## Crystals that contain lead compared by bulk modulus and Debye temperature

For 11 crystals that contain lead, the bulk modulus and Debye temperature below were calculated with optB88-vdW in CP2K.

```
crystal,structure,bulk modulus (GPa),elastic Debye temperature (K)
PbTiO3,cubic perovskite,176.52,491.08
CdPb3Se4,Pm-3m,47.00,198.47
Cd3PbSe4,Pm-3m,55.16,222.75
SnPbO3,cubic perovskite,135.10,415.26
HfPbO3,cubic perovskite,171.61,416.22
HgPbTe2,R-3m,40.41,125.10
SnPbTeS,P4/mmm,42.81,211.10
PbSe,rock salt,45.30,197.29
SnPb3Te4,Pm-3m,37.49,180.23
CdPbAs2,I-42d,41.33,173.93
CdPbSe2,P4/mmm,49.87,205.31
```

Where the Debye temperature is higher, the bulk modulus tends to be higher as well. SnPbTeS and CdPb3Se4 go against it. Although the Debye temperature of SnPbTeS (211.10 K) is higher than that of CdPb3Se4 (198.47 K), its bulk modulus (42.81 GPa) is lower than the 47.00 GPa of CdPb3Se4. The highest bulk modulus belongs to PbTiO3, at 176.52 GPa, and the lowest bulk modulus to SnPb3Te4, at 37.49 GPa. Averaged over the 3 crystals that contain oxygen, the bulk modulus is 161.08 GPa, against 44.92 GPa for the others.